# Calculated minimum direct gap, energy above the bulk and mean nearest-neighbour distance for sheets that contain molybdenum

This table holds minimum direct gap, energy above the bulk and mean nearest-neighbour distance of 10 sheets that contain molybdenum. Each value is a PBE+D3(BJ) result from the unnamed code.

| crystal | form | minimum direct gap (eV) | energy above the bulk (J/m²) | mean nearest-neighbour distance (Å) |
|---|---|---|---|---|
| CdMoTeO6 | single layer | 3.328 | 0.53 | 1.87 |
| MoS2 | 5 layers | 1.454 | 0.56 | 2.40 |
| NbReMoS6 | single layer | 1.322 | 0.53 | 2.40 |
| WMo2S6 | single layer | 1.709 | 0.54 | 2.40 |
| W2MoSeS5 | 2 layers | 1.581 | 0.57 | 2.42 |
| MoSeS | 5 layers | 1.204 | 0.56 | 2.44 |
| Mo3TeSeS4 | single layer | 1.619 | 0.54 | 2.45 |
| WMoSe3S | 2 layers | 1.208 | 0.59 | 2.47 |
| MoSe2 | single layer | 1.556 | 0.56 | 2.53 |
| WMoSe4 | 5 layers | 1.142 | 0.60 | 2.53 |

Sorting by mean nearest-neighbour distance brings out a trend. A larger mean nearest-neighbour distance generally means a higher energy above the bulk. Against the trend, Mo3TeSeS4 has a larger mean nearest-neighbour distance than MoS2, 2.45 Å against 2.40 Å, and an energy above the bulk that is lower, 0.54 J/m² against 0.56 J/m². Averaged over the 6 crystals that contain selenium, the energy above the bulk comes to 0.57 J/m². Over the others it comes to 0.54 J/m².